# Minimum direct gap, Poisson's ratio and bulk modulus, crystals of space group C2/m

Calculated minimum direct gap, Poisson's ratio and bulk modulus of 18 crystals of space group C2/m. Method PBEsol, program VASP.

\begin{tabular}{lrrr}
\hline
crystal & minimum direct gap (eV) & Poisson's ratio & bulk modulus (GPa) \\
\hline
Pb2SeS & 0.182 & 0.267 & 56.7 \\
K2LaAlTe4 & 0.354 & 0.271 & 29.0 \\
Rb2LuYMg8Sb8 & 0.416 & 0.243 & 41.5 \\
NaCo2AgO4 & 0.437 & 0.373 & 158.8 \\
NbCuO3 & 1.158 & 0.294 & 46.4 \\
Y2Sc2InN5 & 1.212 & 0.232 & 182.9 \\
Cs2CuAgO2 & 1.255 & 0.377 & 22.0 \\
Rb4PdPtC4 & 1.282 & 0.310 & 37.6 \\
Mg5ZnSe6 & 1.283 & 0.240 & 67.7 \\
ScGaCu2O4 & 1.392 & 0.354 & 153.6 \\
ScGa2Cu3O6 & 1.456 & 0.349 & 157.9 \\
YScInN3 & 1.480 & 0.248 & 180.2 \\
YAl2Cu3O6 & 2.013 & 0.326 & 156.5 \\
Sr2TaBiO6 & 2.455 & 0.331 & 136.8 \\
ScAl3Ga2N6 & 2.948 & 0.217 & 239.3 \\
Al2Ga2GeO8 & 3.024 & 0.273 & 168.9 \\
Ba2LaNbO6 & 3.251 & 0.351 & 130.1 \\
Ta2CdO6 & 3.746 & 0.313 & 115.8 \\
\hline
\end{tabular}

No clear link between Poisson's ratio and bulk modulus appears here. The Poisson's ratio of NaCo2AgO4 (0.373) is close to that of Cs2CuAgO2 (0.377), while their bulk modulus differs clearly, 158.8 GPa against 22.0 GPa. Of all entries, Cs2CuAgO2 has the highest Poisson's ratio and ScAl3Ga2N6 the lowest Poisson's ratio, with 0.377 and 0.217.